### Distance to the site's neighbours, substitution energy and change in volume per atom for a set of oxygen-doped crystals

We calculated distance to the site's neighbours, substitution energy and change in volume per atom for 10 oxygen-doped crystals. The method was PBE, and the program was Quantum ESPRESSO.

| crystal | crystal structure | defect | mean distance to neighbours (Å) | substitution energy (eV) | change in volume (%) |
|---|---|---|---|---|---|
| Ti3CN2 | P-3m1 | O-doped, cell of 24 atoms | 2.2133 | -1.7 | 0.394 |
| Zr2AlN | P6_3/mmc | O-doped, cell of 32 atoms | 2.3021 | -1.2 | -0.185 |
| Zr4C3N | R-3m | O-doped, cell of 32 atoms | 2.4017 | -1.9 | 0.153 |
| Hf2CN | P4/mmm | O-doped, cell of 32 atoms | 2.3720 | -1.3 | 0.132 |
| ScAl2N3 | P-3m1 | O-doped, cell of 36 atoms | 2.1527 | -2.2 | -0.172 |
| HfTiN2 | P4/mmm | O-doped, cell of 32 atoms | 2.2970 | -1.3 | 0.192 |
| WN | WC type | O-doped, +1.2% biaxial strain in the (0001) plane, cell of 36 atoms | 2.3455 | -0.5 | 1.480 |
| YSc2N3 | C2/m | O-doped, cell of 24 atoms | 2.3809 | -3.2 | -0.356 |
| Si5GeN8 | Pm | O-doped, cell of 28 atoms | 1.8814 | 0.0 | 2.027 |
| Na5C3N6 | Im-3m | O-doped, cell of 28 atoms | 1.2652 | 3.3 | 0.564 |

The highest substitution energy belongs to O-doped Na5C3N6. The lowest belongs to O-doped YSc2N3. Sorting by the change in volume per atom roughly sorts the crystals by the substitution energy as well, in the same direction. The tendency does not hold for O-doped Ti3CN2 and O-doped Zr2AlN. O-doped Ti3CN2 has a larger change in volume per atom (0.394 % vs. -0.185 %). Its substitution energy is nonetheless lower (-1.7 eV vs. -1.2 eV).